# Calculated maximum zone-centre phonon frequency without LO shift, Young's modulus and density of crystals of space group Fmm2

The table holds maximum zone-centre phonon frequency without LO shift, Young's modulus and density for 11 crystals of space group Fmm2. The values come from PET-OMAD-S calculations run in UPET. The mean atomic mass column follows directly from each formula.

| crystal | max. phonon at Γ, no LO shift (cm⁻¹) | Young's modulus (GPa) | density (g/cm³) | mean atomic mass (u) |
|---|---|---|---|---|
| TaW2Mo2 | 240.35 | 251.2 | 15.5 | 148.1 |
| NbWMo5 | 250.84 | 238.7 | 11.5 | 108.1 |
| CuAg11Sn4 | 169.13 | 72.7 | 10.1 | 107.8 |
| W3Si4Ge2 | 396.90 | 378.0 | 10.8 | 89.9 |
| Zr3WSi2 | 374.11 | 215.8 | 8.2 | 85.6 |
| Mg2Zn2Te3Se | 279.47 | 44.4 | 4.6 | 80.1 |
| Si3Pb | 442.23 | 66.3 | 4.7 | 72.9 |
| V3WSi2 | 520.59 | 292.9 | 8.2 | 65.5 |
| NbWMoSi6 | 394.64 | 346.4 | 7.3 | 60.1 |
| Si3Sn | 458.64 | 77.4 | 3.4 | 50.7 |
| Si3Ge | 485.43 | 87.0 | 3.0 | 39.2 |

Mean atomic mass and maximum zone-centre phonon frequency without LO shift tend to move in opposite directions in this table. Compare W3Si4Ge2 with Mg2Zn2Te3Se: mean atomic mass 89.9 u against 80.1 u, maximum zone-centre phonon frequency without LO shift 396.90 cm⁻¹ against 279.47 cm⁻¹. The mean atomic mass of W3Si4Ge2 is higher, yet its maximum zone-centre phonon frequency without LO shift is higher. Si3Pb has a higher mean atomic mass than NbWMoSi6 (72.9 u against 60.1 u), yet a higher maximum zone-centre phonon frequency without LO shift (442.23 cm⁻¹ against 394.64 cm⁻¹). This pair is a further exception.